The maximum atomic spin moment and band gap on the k-point mesh of 15 crystals of space group C222_1 that contain oxygen have been calculated with r2SCAN, using VASP. The results are collected in the following table. Before the values were calculated, the structures were relaxed with PBE+U. A gap below 0.1 eV counts as zero.

| crystal | max. spin moment of an atom (μB) | gap on the k-point mesh (eV) |
|---|---|---|
| Rb3NaV2O7 | 0.00 | 3.8 |
| K2CoSi2O6 | 2.65 | 2.2 |
| Mn2BeGeO4 | 4.37 | 1.8 |
| Tl2CoGe2O6 | 2.65 | 1.8 |
| Lu3VO7 | 0.00 | 1.6 |
| K2FeSi2O6 | 3.58 | 1.0 |
| Rb2FeSi2O6 | 3.58 | 1.0 |
| Cs2NiGe2O6 | 1.65 | 0.9 |
| V2Cu4O7 | 0.00 | 0.8 |
| Mn2Si2Pb2O9 | 3.74 | 0.8 |
| Li2Ni2SbO6 | 1.62 | 0.6 |
| K2NiSn2O6 | 1.65 | 0.3 |
| Rb2NiSn2O6 | 1.64 | 0.3 |
| Rb2FeGe2O6 | 3.59 | 0.2 |
| K2Mn2ZnO6 | 2.85 | 0.1 |

No clear relation between the band gap on the k-point mesh and the maximum atomic spin moment is seen in this table. A mean maximum atomic spin moment of 0.00 μB is found for the 3 crystals that contain vanadium, compared with 2.80 μB for the rest. Some of these crystals exist only on paper, and calculations of this kind do not show whether all of them can be made.